## Reading a table of maximum gap near the Fermi level and maximum atomic spin moment for point defects in crystals that contain tantalum

Each row of the table is one of 11 point defects in crystals that contain tantalum, and the columns give the maximum gap near the Fermi level and maximum atomic spin moment. These values were obtained by calculation with PBE in VASP 6.6.1. The structures used here were relaxed beforehand with PBEsol, another method.

```
crystal      crystal structure                                         defect  max. gap near the Fermi level (eV)  max. spin moment of an atom (μB)
TaCu3S4                  P-43m                     Ni-doped, cell of 32 atoms                                 1.6                              0.60
Ta3NbO10                  Amm2                     As-doped, cell of 28 atoms                                 0.8                              0.35
Li5TaO5                   C2/m                      W-doped, cell of 66 atoms                                 3.0                              0.71
Li2TaNbO6                   R3                     Mo-doped, cell of 40 atoms                                 2.5                              0.64
Ba2LaTaO6                  R-3                   Ba vacancy, cell of 39 atoms                                 3.8                              0.17
LiTa2AgO6                   R3     Ta vacancy (site 2 of 2), cell of 39 atoms                                 2.0                              0.30
TaAlO4                    P2/c                   Ta vacancy, cell of 23 atoms                                 3.1                              0.71
ScTaO4                   I-4m2                      N-doped, cell of 30 atoms                                 1.5                              0.48
Ta2O5                     Cmmm  5% N, +0.8% biaxial strain in the (001) plane                                 1.1                              0.47
TaNbAl2N4O2                 P1                      C-doped, cell of 30 atoms                                 2.1                              0.29
Ba2TaAlO6                Fm-3m                   Ta vacancy, cell of 39 atoms                                 3.6                              0.42
```

It is worth checking whether maximum atomic spin moment and maximum gap near the Fermi level are related. In this table they show no clear connection.